For 13 crystals that contain boron I calculated the formation energy and density with r2SCAN, using VASP 6.6.1. The results are in the table.

```json
[
  {"crystal": "ReMoB2", "structure": "P2/c", "formation energy (eV/atom)": -0.31, "density (g/cm³)": 12.391},
  {"crystal": "ZrHfB2", "structure": "P4/mmm", "formation energy (eV/atom)": -0.45, "density (g/cm³)": 8.394},
  {"crystal": "B2BiAs", "structure": "P-4m2", "formation energy (eV/atom)": 0.45, "density (g/cm³)": 7.505},
  {"crystal": "Cr4BC", "structure": "I422", "formation energy (eV/atom)": 0.01, "density (g/cm³)": 7.103},
  {"crystal": "Ga5BAs2N4", "structure": "P3m1", "formation energy (eV/atom)": -0.33, "density (g/cm³)": 5.800},
  {"crystal": "Ga3In4BSb8", "structure": "P3m1", "formation energy (eV/atom)": -0.06, "density (g/cm³)": 5.630},
  {"crystal": "CuBSeS", "structure": "P-4", "formation energy (eV/atom)": -0.31, "density (g/cm³)": 4.985},
  {"crystal": "Ga3BP2N2", "structure": "P-4m2", "formation energy (eV/atom)": -0.40, "density (g/cm³)": 4.785},
  {"crystal": "GaBP2", "structure": "P-3m1", "formation energy (eV/atom)": 0.27, "density (g/cm³)": 4.086},
  {"crystal": "TiAl2B6", "structure": "R-3m", "formation energy (eV/atom)": -0.34, "density (g/cm³)": 3.626},
  {"crystal": "GaB2P3", "structure": "P3m1", "formation energy (eV/atom)": -0.25, "density (g/cm³)": 3.576},
  {"crystal": "AlB3AsN3", "structure": "Cm", "formation energy (eV/atom)": -0.61, "density (g/cm³)": 3.498},
  {"crystal": "AlB3As2N2", "structure": "Imm2", "formation energy (eV/atom)": -0.12, "density (g/cm³)": 3.151}
]
```

The density ranged from 3.151 g/cm³ for AlB3As2N2 up to 12.391 g/cm³ for ReMoB2. There was no clear trend between the formation energy and the density in this set. Taking only the 3 crystals that contain aluminium, I got a mean density of 3.425 g/cm³. The others gave a mean of 6.426 g/cm³.